## Calculated bulk modulus and transverse speed of sound for crystals of space group Cm that contain sulfur

What follows are calculated bulk modulus and transverse speed of sound for 10 crystals of space group Cm that contain sulfur. I did the calculations in LAMMPS 22 Jul 2025 at the Stillinger-Weber level.

```
crystal      bulk modulus (GPa)  transverse speed of sound (km/s)
Zn4TeSeS2                    85                               2.7
Zn7Hg2Te6S3                  69                               2.1
Zn3CdTeSe2S                  69                               2.5
ZnCd2Hg2S5                   66                               2.2
Hg5SeS4                      65                               1.7
ZnHg3Se2S2                   64                               1.8
ZnCd4S5                      63                               2.8
Cd4TeS3                      56                               2.5
Hg4TeSeS2                    56                               1.5
Cd4TeSeS2                    54                               2.4
```

In this table, transverse speed of sound does not follow bulk modulus in any consistent direction. With a bulk modulus of 64 GPa, ZnHg3Se2S2 is close to ZnCd4S5 at 63 GPa. Their transverse speeds of sound, though, are 1.8 km/s and 2.8 km/s. These results don't show which of the crystals can be made. Some of them exist only on paper.